We consider here 10 crystals of two elements, whose band gaps were computed with r2SCAN in GPAW and are listed in the table that follows. Unlike the other columns, the mean atomic mass is fixed by the formula alone and was not calculated.

| crystal | structure | mean atomic mass (u) | band gap (eV) |
|---|---|---|---|
| CsAu | CsCl type | 164.94 | 1.2 |
| BN | P1 | 12.41 | 3.3 |
| ScF3 | ReO3 type | 25.49 | 7.1 |
| LaN | wurtzite | 76.46 | 1.5 |
| SrCl2 | fluorite | 52.84 | 6.0 |
| BN | P6_3/mmc | 12.41 | 5.0 |
| CuI | zinc blende | 95.22 | 1.6 |
| MgBr2 | CdI2 type | 61.37 | 5.1 |
| MnI2 | CdI2 type | 102.91 | 2.2 |
| HgF2 | fluorite | 79.53 | 1.7 |

The band gap and the mean atomic mass broadly move in opposite directions: where the one is larger, the other is usually lower. The tendency does not hold for MnI2 and LaN. Although the band gap of MnI2 is larger (2.2 eV as against 1.5 eV), its mean atomic mass of 102.91 u is higher than the 76.46 u of LaN.

Another case of this kind concerns SrCl2 and BN (P1). Although the band gap of SrCl2 is larger (6.0 eV, as opposed to 3.3 eV for BN (P1)), its mean atomic mass is higher, namely 52.84 u against 12.41 u. The extremes of band gap are found in ScF3 (7.1 eV) and CsAu (1.2 eV).